Band gap, electron affinity, mean nearest-neighbour distance and ionisation energy for a set of films that contain titanium

For 9 films that contain titanium, the table gives band gap, electron affinity, mean nearest-neighbour distance and ionisation energy as calculated with PBEsol in Quantum ESPRESSO.

| crystal | crystal structure | film | band gap (eV) | electron affinity (eV) | mean nearest-neighbour distance (Å) | ionisation energy (eV) |
|---|---|---|---|---|---|---|
| ZrTiO4(100) | Pmn2_1 | 5.8 Å | 4.12 | 3.4 | 1.8393 | 7.543 |
| TiGeO4(100) | Imm2 | 5.6 Å | 3.92 | 4.1 | 1.7613 | 7.973 |
| HfTiO4(110) | C2/m | 7.2 Å | 3.53 | 3.9 | 1.8831 | 7.455 |
| MgTiO3(11-20) | R-3 | 5.1 Å | 3.24 | 3.6 | 1.8818 | 6.844 |
| TiZnO3(0001) | R-3 | 18.4 Å | 3.13 | 3.3 | 1.8931 | 6.460 |
| Hf2Ti2SeO7(100) | – | 8 Å, Se at the surface | 2.60 | 4.4 | 1.9460 | 7.028 |
| TiO2(001) | C2/m | 6.3 Å | 2.55 | 4.4 | 1.8533 | 6.926 |
| Ti4SeO7(100) | – | 12 Å, Se at the surface | 1.16 | 5.3 | 1.8805 | 6.498 |
| TiSiC2(11-20) | P6_3mc | 7.9 Å | 0.90 | 3.5 | 1.8779 | 4.379 |

ZrTiO4(100) has the largest band gap, 4.12 eV, and TiSiC2(11-20) the smallest, 0.90 eV. Ionisation energy and band gap tend to rise together, with a higher ionisation energy mostly paired with a larger band gap. Hf2Ti2SeO7(100) and MgTiO3(11-20) run against this: Hf2Ti2SeO7(100) has the higher ionisation energy (7.028 eV against 6.844 eV), yet its band gap is smaller (2.60 eV against 3.24 eV). For TiZnO3(0001), ionisation energy 6.460 eV and band gap 3.13 eV, for Ti4SeO7(100), 6.498 eV and 1.16 eV: close in ionisation energy, clearly apart in band gap.